**Calculated effective hole mass and minimum direct gap of crystals that contain germanium**

The following table contains calculated effective hole mass and minimum direct gap for 11 crystals that contain germanium. The calculations were done with PBEsol in VASP. The column with the mean atomic mass is determined by the formula of each crystal rather than by the calculations.

| crystal | structure | mean atomic mass (u) | hole mass (mₑ) | minimum direct gap (eV) |
|---|---|---|---|---|
| CsKGe2Cl6 | P4/mmm | 53.0 | 0.1 | 0.528 |
| Ti2NiPtGe2 | P-4m2 | 82.5 | 0.7 | 0.649 |
| K2GeAs2 | Ibam | 60.1 | 0.9 | 0.873 |
| AlCuGeSe4 | I-4 | 68.4 | 0.3 | 0.968 |
| Ti2NiPtGe2 | R3m | 82.5 | 1.0 | 1.205 |
| Cd4SiGeO8 | I-4 | 48.5 | 1.8 | 1.350 |
| Cs2Ag2SiGeO6 | C2 | 56.5 | 1.2 | 1.631 |
| Mg4SiGeSn2N8 | P1 | 34.2 | 0.7 | 1.821 |
| YGe3H3O6 | R3m | 31.2 | 2.3 | 2.095 |
| ZrSiGeN4 | I2_12_12_1 | 35.4 | 0.9 | 2.911 |
| Hf2SiGeO8 | I-4 | 48.8 | 1.4 | 4.653 |

There is a general tendency for the minimum direct gap to be smaller when the mean atomic mass is higher. The tendency does not hold for Ti2NiPtGe2 (R3m) and CsKGe2Cl6. The mean atomic mass of Ti2NiPtGe2 (R3m) is higher (82.5 u, against 53.0 u for CsKGe2Cl6). Its minimum direct gap is larger (1.205 eV, against 0.528 eV). Cd4SiGeO8 and Hf2SiGeO8 have nearly the same mean atomic mass (48.5 u and 48.8 u), but clearly different minimum direct gaps (1.350 eV and 4.653 eV). In this set, the minimum direct gap is largest for Hf2SiGeO8 and smallest for CsKGe2Cl6. Of the crystals in the table, 5 contain silicon. Their mean minimum direct gap is 2.473 eV, while that of the others is 1.053 eV.

Some of the crystals considered here exist only on paper, and these calculations do not establish whether they can be made.